Table of density and volume per atom for crystals of space group Pnnm

Calculated values, PET-OMAD-S in UPET 0.3.1: density and volume per atom for 8 crystals of space group Pnnm, one row per crystal. Mean atomic masses follow from the formulas alone.

```
crystal,density (g/cm³),volume per atom (Å³),mean atomic mass (u)
RhTe2,8.40,23.59,119.37
RuSb2,9.08,21.00,114.86
PtGe2,10.81,17.42,113.45
RuAs2,8.36,16.61,83.64
OsP2,9.57,14.59,84.06
RuP2,6.32,14.28,54.34
NbMoN2,8.81,10.22,54.22
RuB4,5.92,8.10,28.86
```

As a rough rule, a larger volume per atom comes with a higher mean atomic mass in these crystals. Compare RuAs2 and OsP2. The volume per atom of RuAs2 is larger (16.61 Å³ against 14.59 Å³), and still its mean atomic mass is lower (83.64 u against 84.06 u). In RuP2 14.28 Å³, RuAs2 16.61 Å³, RuSb2 21.00 Å³, where only one element changes down a group, the volume per atom increases every time.